Table 1 gives calculated values of defect formation energy, maximum shift of a host atom and outward shift of the neighbours for 15 point defects in crystals that contain germanium. The calculations used SevenNet-0 and were run in SevenNet 0.13.0.

| crystal | crystal structure | defect | defect formation energy (eV) | max. shift of a host atom (Å) | mean outward shift of neighbours (Å) |
|---|---|---|---|---|---|
| Si2Ge | Imm2 | Si-on-Ge antisite, cell of 30 atoms | 0.04 | 0.05 | -0.049 |
| Nb3Ge | Pm-3n | Nb-on-Ge antisite, cell of 32 atoms | 2.30 | 0.06 | 0.044 |
| Si3GeO8 | P2/m | Si-on-Ge antisite, cell of 48 atoms | -3.13 | 0.09 | -0.073 |
| Ni8Si3Ge | Pm | Ni vacancy (site 6 of 8), cell of 23 atoms | 0.73 | 0.11 | -0.029 |
| YAl2Ge2 | P-3m1 | Al-on-Y antisite, cell of 30 atoms | 2.65 | 0.12 | -0.116 |
| GeSn | R-3m | Sn-on-Ge antisite, cell of 28 atoms | 0.13 | 0.14 | 0.142 |
| SiGeO4 | Cmmm | Ge vacancy, +1.6% biaxial strain in the (001) plane, cell of 23 atoms | 10.65 | 0.16 | 0.097 |
| SiGe2Sn | P-4m2 | Sn-on-Ge antisite, cell of 32 atoms | 0.34 | 0.16 | 0.145 |
| GeP | – | Ge-on-P antisite (site 3 of 3), sheet, cell of 36 atoms | 0.45 | 0.17 | 0.005 |
| NiPd2RuGe2 | P-4m2 | Ni vacancy, cell of 23 atoms | 0.27 | 0.20 | -0.104 |
| MgGeO3 | Cm | O vacancy (site 3 of 6), cell of 29 atoms | 3.67 | 0.33 | 0.030 |
| GeSn3O8 | C2/m | O vacancy (site 1 of 3), cell of 35 atoms | 4.03 | 0.38 | 0.083 |
| SiGe7 | P-42m | Ge vacancy (site 1 of 3), −1.5% biaxial strain in the (001) plane, cell of 31 atoms | 1.23 | 0.38 | -0.341 |
| SiGe | R3m | Ge vacancy (next to 1 Ge and 3 Si), cell of 31 atoms | 2.15 | 0.41 | -0.256 |
| Si2GeC | R3m | Si-on-Ge antisite, cell of 28 atoms | -0.58 | 0.57 | -0.033 |

At 0.57 Å, the maximum shift of a host atom of the Si-on-Ge antisite in Si2GeC is the largest in the set. At 0.05 Å, that of the Si-on-Ge antisite in Si2Ge is the smallest. The maximum shift of a host atom varies without a clear dependence on the defect formation energy.

Defects here are uncharged. The pure elements serve as the reservoir for atoms added or removed.